Values of band gaps for 9 crystals of four elements follow. They were calculated with AM05 in SIESTA 5.4.2. The structures used here were relaxed with PBE in advance. The formula alone gives the mean atomic mass. It is not a calculated result.

<table>
<tr><th>crystal</th><th>band gap (eV)</th><th>mean atomic mass (u)</th></tr>
<tr><td>LaYAl2O6 (R32)</td><td>4.505</td><td>37.78</td></tr>
<tr><td>ZrHf2GeO8 (P-42m)</td><td>3.797</td><td>54.07</td></tr>
<tr><td>Na2TaNbO6 (P4/m)</td><td>1.792</td><td>41.58</td></tr>
<tr><td>BaSrTi2O6 (P4/mmm)</td><td>1.707</td><td>41.67</td></tr>
<tr><td>Ca2TaSbO6 (I4/m)</td><td>1.693</td><td>47.89</td></tr>
<tr><td>CoNiCuRh (Pmm2)</td><td>0.000</td><td>71.02</td></tr>
<tr><td>K2MoBr3Cl3 (R3m)</td><td>0.000</td><td>57.80</td></tr>
<tr><td>CoNiSi2Ge2 (P4/mmm)</td><td>0.000</td><td>53.18</td></tr>
<tr><td>In2CoAu6Pd (P3m1)</td><td>0.000</td><td>157.68</td></tr>
</table>

Crystals with a larger band gap mostly have a lower mean atomic mass. The trend does not hold for ZrHf2GeO8 and BaSrTi2O6. ZrHf2GeO8 has the larger band gap, 3.797 eV against 1.707 eV, but its mean atomic mass is higher, 54.07 u against 41.67 u. The mean band gap is 2.699 eV among the 5 crystals that contain oxygen and 0.000 eV among the others.